All entries are calculated values: the gap between filled and empty levels, maximum shift of a host atom, defect formation energy and outward shift of the neighbours of 8 tellurium vacancies in crystals that contain tellurium, computed with r2SCAN using VASP.

```
crystal,crystal structure,defect,gap between filled and empty levels (eV),max. shift of a host atom (Å),defect formation energy (eV),mean outward shift of neighbours (Å)
Zn4Te3Se,Amm2,"Te vacancy (site 2 of 2), cell of 31 atoms",1.22,1.3,3.32,-0.203
TeO2,P4_12_12,"Te vacancy, cell of 23 atoms",1.86,1.2,5.57,0.369
Zn2CdTe3,P3m1,"Te vacancy (next to 4 Zn), cell of 23 atoms",1.44,1.1,3.30,-0.058
ZnTe,zinc blende,"Te vacancy, cell of 31 atoms",1.95,0.9,3.46,-0.106
SrGa2Te4,Cccm,"Te vacancy (site 1 of 2), cell of 27 atoms",0.74,0.9,2.12,0.048
CrGeTe3,–,"Te vacancy, sheet, cell of 29 atoms",0.11,0.6,1.70,-0.013
Ga7Te10,R32,"Te vacancy (site 1 of 5), cell of 33 atoms",0.50,0.4,2.29,-0.375
K2Te,antifluorite,"Te vacancy, cell of 23 atoms",0.76,0.0,0.60,0.034
```

Maximum shift of a host atom and defect formation energy are positively correlated in this set: crystals whose maximum shift of a host atom is larger mostly have a higher defect formation energy. Compared with the Te vacancy in ZnTe, the Te vacancy in Zn2CdTe3 combines a larger maximum shift of a host atom (1.1 Å versus 0.9 Å) with a lower defect formation energy (3.30 eV versus 3.46 eV), contrary to the tendency stated above. Among these crystals, the Te vacancy in Zn4Te3Se has the largest maximum shift of a host atom (1.3 Å) and the Te vacancy in K2Te the smallest maximum shift of a host atom (0.0 Å). The mean maximum shift of a host atom is 1.1 Å for the 3 crystals that contain zinc and 0.6 Å for all other crystals in the table. Defect energies are for neutral defects, with atoms exchanged with the pure elements.